## Calculated formation energy and density of states near the Fermi level for crystals that contain tantalum

Listed here are 7 crystals that contain tantalum with their formation energy and density of states near the Fermi level, as calculated with r2SCAN+rVV10 in the unnamed code.

```
crystal,formation energy (eV/atom),DOS within 0.2 eV of the Fermi level (states/eV per atom)
TaSi2C3 (P3m1),0.46,0.32
Ta2Co4Si3Ge (Amm2),-0.33,0.44
TaPtSe4 (P2/m),-0.56,0.51
TaPdSi (P-62m),-0.56,0.76
TiTaAg2 (P2/m),0.27,0.77
HfTaNbRu3 (P4mm),-0.47,0.77
Ti5Ta (P-62m),0.06,1.34
```

A near match in density of states near the Fermi level (0.76 states/eV per atom for TaPdSi, 0.77 states/eV per atom for TiTaAg2) does not bring a match in formation energy, which is -0.56 eV/atom and 0.27 eV/atom respectively. I find no clear connection between density of states near the Fermi level and formation energy among these crystals.